Listed below are 11 crystals that contain selenium with their mean nearest-neighbour distance and elastic constant C13, all calculated with PET-OMAD-S in UPET.

| crystal | mean nearest-neighbour distance (Å) | C13 (GPa) |
|---|---|---|
| Pb2SeS (P4/mmm) | 3.004 | 10.22 |
| ScSbSe3 (R3m) | 2.672 | 11.29 |
| Tl3BiSe3 (R3m) | 2.869 | 18.54 |
| Tl3SbSe3 (R3m) | 2.817 | 19.48 |
| Cd2Sn2TeSe3 (P4/mmm) | 2.928 | 23.52 |
| Zn2TeSe (P3m1) | 2.491 | 31.12 |
| Cd8Te3Se4S (R3m) | 2.636 | 33.41 |
| Mg2SeS (R3m) | 2.478 | 35.48 |
| ZnCdSe2 (R3m) | 2.490 | 36.80 |
| ZnHg3Se4 (P3m1) | 2.573 | 37.20 |
| Mg2Zn2Cd2Se5S (P3m1) | 2.507 | 37.63 |

- Values of elastic constant C13 range from 10.22 GPa for Pb2SeS up to 37.63 GPa for Mg2Zn2Cd2Se5S.
- In general, a larger mean nearest-neighbour distance goes with a lower elastic constant C13 in this table.
- For Cd2Sn2TeSe3 (mean nearest-neighbour distance 2.928 Å, elastic constant C13 23.52 GPa) and ScSbSe3 (mean nearest-neighbour distance 2.672 Å, elastic constant C13 11.29 GPa), the tendency fails: the larger mean nearest-neighbour distance belongs to Cd2Sn2TeSe3, yet its elastic constant C13 is higher.